**A table of sheets that contain tellurium and their mean nearest-neighbour distance, layer spacing and interlayer binding energy**

MACE was used to compute the mean nearest-neighbour distance, layer spacing and interlayer binding energy of 7 sheets that contain tellurium with MACE-MPA-0+D3(BJ). The table collects the results.

| crystal | form | mean nearest-neighbour distance (Å) | layer spacing (Å) | binding energy of the two layers (J/m²) |
|---|---|---|---|---|
| Ga2TeSe | turned 180°, Te over Ga | 2.5080 | 8.14 | 0.34 |
| MoTeSe | turned 180°, Te over Se | 2.6051 | 7.41 | 0.33 |
| HgPbTe2 | parallel, Te over Te | 2.8990 | 9.02 | 0.19 |
| BiSbTeSe2 | parallel, Se over Bi | 2.9042 | 9.91 | 0.36 |
| BiSbTe2S | parallel, Te over Sb | 2.9701 | 10.07 | 0.39 |
| Sb2Te3 | parallel, Te over Sb | 3.0231 | 10.28 | 0.46 |
| Bi2Te3 | turned 180°, Te over a deeper Te | 3.0957 | 10.37 | 0.46 |

As a rule, the layer spacing goes up with the interlayer binding energy. It is a tendency, not a law. Ga2TeSe and HgPbTe2 go against the trend. The interlayer binding energy is 0.34 J/m² for Ga2TeSe and 0.19 J/m² for HgPbTe2. But the layer spacing is 8.14 Å for Ga2TeSe and 9.02 Å for HgPbTe2, so it is smaller for Ga2TeSe.